For 13 crystals of space group I4_1/amd, the density and mean nearest-neighbour distance were calculated with MACE-MPA-0 using MACE. The results are tabulated below. Mean atomic masses were taken from the formulas, not from the calculations.

| crystal | mean atomic mass (u) | density (g/cm³) | mean nearest-neighbour distance (Å) |
|---|---|---|---|
| LiCoF4 | 24 | 3.138 | 1.863 |
| CaMoO4 | 33 | 3.536 | 1.896 |
| YVO4 | 34 | 4.045 | 1.840 |
| ScAsO4 | 31 | 4.200 | 1.796 |
| Al2Cu | 39 | 4.311 | 2.597 |
| LiGaO2 | 27 | 5.021 | 1.983 |
| MgCu2 | 50 | 5.753 | 2.634 |
| TcO2 | 43 | 5.772 | 1.980 |
| BSbO4 | 33 | 5.853 | 1.588 |
| RuO2 | 44 | 5.890 | 1.988 |
| PdO2 | 46 | 5.901 | 2.001 |
| ZnAg2O4 | 49 | 5.929 | 2.006 |
| NbB2 | 38 | 6.757 | 2.004 |

At the top of the range for mean nearest-neighbour distance stood MgCu2 with 2.634 Å, and at the bottom stood BSbO4 with 1.588 Å. Crystals with a larger mean nearest-neighbour distance mostly had a higher mean atomic mass as well.

One case ran the other way: LiGaO2, with the larger mean nearest-neighbour distance (1.983 Å against 1.840 Å for YVO4), had a mean atomic mass of 27 u, lower than the 34 u of YVO4. The mean atomic mass of Al2Cu (39 u) differed clearly from that of MgCu2 (50 u), even though their mean nearest-neighbour distance was nearly equal (2.597 Å and 2.634 Å).